The table below lists the Fermi velocity and density of states near the Fermi level of 18 crystals that contain copper, calculated with rSCAN in GPAW. Structural relaxation was carried out separately, with PBEsol, before the present calculations. The mean atomic mass is derived from the formula alone and does not come from the calculations.

| crystal | mean atomic mass (u) | mean Fermi velocity (×10⁵ m/s) | DOS within 0.2 eV of the Fermi level (states/eV per atom) |
|---|---|---|---|
| CuRu (P4/mmm) | 82.3 | 4.0 | 1.26 |
| CuO (zinc blende) | 39.8 | 2.9 | 1.12 |
| Cu2SeBr (R3m) | 71.5 | 3.9 | 0.51 |
| CoCu2 (fluorite) | 62.0 | 6.6 | 0.42 |
| CuBiSe2 (R3m) | 107.6 | 4.2 | 0.40 |
| TiZnCu2 (Heusler) | 60.1 | 4.7 | 0.39 |
| ZrZnCu2 (Heusler) | 70.9 | 5.9 | 0.31 |
| HfZnCu2 (Heusler) | 92.7 | 6.5 | 0.30 |
| CuAgPdSn (F-43m) | 99.1 | 11.1 | 0.30 |
| Cu2PF (R-3m) | 44.3 | 6.0 | 0.30 |
| CoCuAgSn (F-43m) | 87.3 | 7.6 | 0.30 |
| AlCu (R-3m) | 45.3 | 9.8 | 0.29 |
| Ga2Cu (antifluorite) | 67.7 | 13.0 | 0.29 |
| Al2Cu (antifluorite) | 39.2 | 11.9 | 0.27 |
| InCuTeS (R3m) | 84.5 | 3.6 | 0.24 |
| Ga2Cu (P4/mmm) | 67.7 | 11.9 | 0.23 |
| AlCu (P4/nmm) | 45.3 | 9.2 | 0.23 |
| CuAgAuSn (F-43m) | 121.8 | 11.6 | 0.22 |

There is a general tendency for the Fermi velocity to be lower in crystals whose density of states near the Fermi level is higher. The tendency does not hold for CoCu2 and InCuTeS. Although the density of states near the Fermi level of CoCu2 is higher (0.42 states/eV per atom, compared with 0.24 states/eV per atom), its Fermi velocity of 6.6 ×10⁵ m/s is higher than the 3.6 ×10⁵ m/s of InCuTeS. Along TiZnCu2 0.39 states/eV per atom, ZrZnCu2 0.31 states/eV per atom, HfZnCu2 0.30 states/eV per atom, where a single element moves down its group, each step brings a smaller value of the density of states near the Fermi level.